For 8 films that contain gallium, electron affinity and ionisation energy were calculated with PBEsol, using GPAW 26.7.0. All geometries come from an earlier relaxation with PBE.

```
crystal          crystal structure    film  electron affinity (eV)  ionisation energy (eV)
CaGa2P2(11-20)            P6_3/mmc   7.7 Å                   3.637                   3.700
GaAuAsP(11-20)                 R3m   7.8 Å                   4.679                   4.715
GaIn2Sb2As(010)                 Cm   4.5 Å                   3.641                   4.854
GaInAs2(11-20)                P3m1   6.3 Å                   4.410                   5.273
GaInP2(11-20)                  R3m   6.1 Å                   4.786                   5.362
AlGaInP3(010)                 Imm2   8.0 Å                   4.196                   5.402
GaN(110)               zinc blende   6.4 Å                   4.301                   5.862
AlGaO3(0001)                   R-3  17.9 Å                   2.979                   6.544
```

The highest ionisation energy belongs to AlGaO3(0001) (6.544 eV), the lowest to CaGa2P2(11-20) (3.700 eV). The ionisation energy does not follow the electron affinity in any clear way here.